### Band gaps on the k-point mesh for a set of crystals that contain magnesium

We calculate the band gaps on the k-point mesh of 10 crystals that contain magnesium. We use PBE+U and run the calculations in VASP. The table below shows the results. Gaps under 0.1 eV are given as zero. The formula fixes the mean atomic mass. The calculations do not produce it.

| crystal | structure | gap on the k-point mesh (eV) | mean atomic mass (u) |
|---|---|---|---|
| MgV2C4O12 | C2 | 1.71 | 19.27 |
| Na3MgCo2F9 | P4/mmm | 2.45 | 25.47 |
| K2MgNiF6 | P4/mmm | 5.93 | 27.52 |
| MgV4FeO8 | I-4m2 | 1.09 | 29.42 |
| Mg2FeMo2O8 | Cmce | 1.42 | 32.64 |
| MgZn8CoO10 | P3m1 | 0.45 | 38.31 |
| MgCrAg2F7 | Imma | 1.89 | 38.64 |
| GdMgCu5 | Pnma | 0.00 | 71.33 |
| Eu4MgNi | F-43m | 0.00 | 115.14 |
| Gd8Mg3Co | P6_3mc | 0.00 | 115.82 |

The 3 crystals that contain fluorine have a mean band gap on the k-point mesh of 3.42 eV. The others have a mean of 0.67 eV. The table shows a trend. The mean atomic mass is usually lower in crystals whose band gap on the k-point mesh is larger. An exception is MgCrAg2F7 against MgV4FeO8: MgCrAg2F7 has the larger band gap on the k-point mesh of the two (1.89 eV against 1.09 eV), yet its mean atomic mass of 38.64 u is higher than that of MgV4FeO8 (29.42 u).